### Mean nearest-neighbour distance and maximum atomic spin moment in a set of crystals of four elements

Using VASP at the PBEsol level, I obtained the mean nearest-neighbour distance and maximum atomic spin moment for 7 crystals of four elements, as tabulated below. Unlike the other columns, the mean atomic mass requires no calculation and is derived from the formula alone.

| crystal | structure | mean atomic mass (u) | mean nearest-neighbour distance (Å) | max. spin moment of an atom (μB) |
|---|---|---|---|---|
| Ce2AsICl2 | P4mm | 92.2 | 2.9673 | 0.96 |
| NbMnNiIr | Pmm2 | 99.7 | 2.5769 | 2.66 |
| MnCrNi2As2 | P-62m | 62.4 | 2.3679 | 2.92 |
| La2FeCoO6 | P-1 | 48.9 | 2.0085 | 3.54 |
| Mn2NiSe2S | P3m1 | 59.8 | 2.4232 | 3.84 |
| NaFeAs2O6 | R3 | 32.5 | 1.8678 | 3.92 |
| Cs2GdAgCl6 | Fm-3m | 74.4 | 2.8615 | 6.76 |

At the upper end of the mean nearest-neighbour distance values lies Ce2AsICl2 with 2.9673 Å. At the lower end lies NaFeAs2O6 with 1.8678 Å. In general, the mean nearest-neighbour distance is larger where the mean atomic mass is higher, although the trend is not strict. An exception is found for NbMnNiIr and Ce2AsICl2: the mean atomic mass of NbMnNiIr is higher (99.7 u against 92.2 u), yet its mean nearest-neighbour distance is smaller (2.5769 Å against 2.9673 Å).